Table of density and lattice parameter a, calculated with SevenNet-l3i5 in SevenNet 0.13.0, covering 12 crystals of space group P-3m1 that contain tellurium. Mean atomic mass comes straight from the formula, not from the calculations.

| crystal | mean atomic mass (u) | density (g/cm³) | a (Å) |
|---|---|---|---|
| Pb6Te5Se | 163.3 | 7.868 | 4.6011 |
| HgSnPb4Te6 | 159.5 | 7.796 | 4.5835 |
| CdPb2Te3 | 151.6 | 7.604 | 4.5475 |
| In3Te2S | 105.3 | 6.235 | 4.2943 |
| CdGe2Te3 | 106.7 | 6.416 | 4.2723 |
| Mn2CdTe3 | 100.8 | 6.614 | 4.2176 |
| Ge2SnTeSe2 | 91.6 | 5.858 | 4.1830 |
| MnFeTe2 | 91.5 | 7.222 | 4.1573 |
| Ga3Te2S | 82.7 | 5.755 | 4.0470 |
| CrCoTe2 | 91.5 | 7.669 | 4.0123 |
| Al3Te2S | 61.4 | 4.673 | 3.9839 |
| CoNiTe2 | 93.2 | 8.604 | 3.9635 |

There is a general tendency here for a larger lattice parameter a to go with a higher mean atomic mass. Compare Ga3Te2S with CoNiTe2: Ga3Te2S has the larger lattice parameter a (4.0470 Å against 3.9635 Å) but the lower mean atomic mass (82.7 u against 93.2 u). Moving one element down its group gives Al3Te2S 3.9839 Å, Ga3Te2S 4.0470 Å, In3Te2S 4.2943 Å, a rise in the lattice parameter a at every step.